### Table of effective electron mass and band gap for crystals of space group R3

We calculated the effective electron mass and band gap of 9 crystals of space group R3 with PBE, using Quantum ESPRESSO. The table collects the results. The column with the mean atomic mass needs no calculation. The formula fixes it.

| crystal | mean atomic mass (u) | electron mass (mₑ) | band gap (eV) |
|---|---|---|---|
| AlGa2As3 | 65.2 | 0.04 | 0.50 |
| Ga2InP3 | 57.9 | 0.09 | 0.80 |
| Sc3GaIn2N6 | 43.2 | 0.20 | 1.58 |
| Ba3Al3Si2GeH3 | 52.1 | 0.26 | 0.76 |
| La2ScInO6 | 53.4 | 0.65 | 3.94 |
| ScInBi2O6 | 67.4 | 0.78 | 2.92 |
| Zr3Si3N8 | 33.6 | 0.96 | 2.46 |
| LaScBi2O6 | 69.8 | 0.96 | 3.05 |
| NaLiMgC2O6 | 15.8 | 1.25 | 4.24 |

Crystals with a larger effective electron mass mostly have a larger band gap too. La2ScInO6 and Zr3Si3N8 are one counterexample. The effective electron mass of Zr3Si3N8 (0.96 mₑ) is larger than that of La2ScInO6 (0.65 mₑ), but the band gap of Zr3Si3N8 (2.46 eV) is smaller than that of La2ScInO6 (3.94 eV).